The following table gives the electron affinity and minimum direct gap of 15 sheets that contain oxygen. The values are results of r2SCAN calculations carried out in VASP 6.6.1.

```
crystal,form,electron affinity (eV),minimum direct gap (eV)
BiBrO,single layer,4.8,3.353
ZnH2O2,single layer,1.1,2.904
WO2,single layer,5.1,2.106
PtO2,single layer,5.3,2.514
BiOF,single layer,2.9,4.448
Ge3Sb2O9,single layer,2.0,4.692
PbO2,single layer,6.9,2.003
ZrMo2O8,single layer,5.5,3.801
NbIBrO,single layer,4.5,1.179
Tl2O,"parallel, Tl over O",3.9,1.103
K2O,single layer,0.9,0.947
ZrO2,single layer,3.2,5.269
CdMoSO6,single layer,5.8,3.337
Cs2O,single layer,0.8,1.347
BiClO,single layer,4.6,3.894
```

Of the crystals in the table, ZrO2 has the largest minimum direct gap, at 5.269 eV, and K2O the smallest, at 0.947 eV. Ordering the crystals by minimum direct gap does not bring the electron affinity into any recognisable order. Dividing the table by whether the crystals contain bismuth gives a mean minimum direct gap of 3.898 eV for the 3 that do and 2.600 eV for those that do not.